Here are the density, mean nearest-neighbour distance and maximum atomic spin moment of 11 crystals of space group R-3m that contain oxygen, as obtained from PBE calculations with VASP 6.6.1. Unlike the other columns, the mean atomic mass comes from the formula, not from the calculations.

\begin{tabular}{lrrrr}
\hline
crystal & density (g/cm³) & mean nearest-neighbour distance (Å) & mean atomic mass (u) & max. spin moment of an atom (μB) \\
\hline
NiCu5O8 & 5.8 & 1.9391 & 36.0 & 0.52 \\
Li3VNi3O8 & 4.4 & 1.9603 & 25.1 & 0.97 \\
CaNi4O8 & 4.2 & 1.9462 & 31.0 & 1.34 \\
CoO & 6.7 & 2.1065 & 37.5 & 2.37 \\
LiCo7O8 & 6.2 & 2.0930 & 34.2 & 2.56 \\
MnNi6O8 & 6.1 & 2.0080 & 35.7 & 2.76 \\
CrPtO2 & 10.1 & 1.9941 & 69.8 & 2.80 \\
Mn3Co2O5 & 5.9 & 2.1515 & 36.3 & 4.21 \\
YMn2O4 & 4.8 & 2.0761 & 37.5 & 4.37 \\
YbMnO2 & 9.0 & 2.2793 & 65.0 & 4.44 \\
MgMnO2 & 4.4 & 2.1632 & 27.8 & 4.44 \\
\hline
\end{tabular}

There is a tendency for the mean nearest-neighbour distance to be larger where the maximum atomic spin moment is larger. Compare CrPtO2 with CoO: at 2.80 μB against 2.37 μB, the maximum atomic spin moment of CrPtO2 is larger, while its mean nearest-neighbour distance of 1.9941 Å is smaller than the 2.1065 Å of CoO. The 5 crystals that contain manganese have a mean maximum atomic spin moment of 4.04 μB, against 1.76 μB for the rest.

PBE usually gives volumes slightly larger than measured, and so densities slightly too low.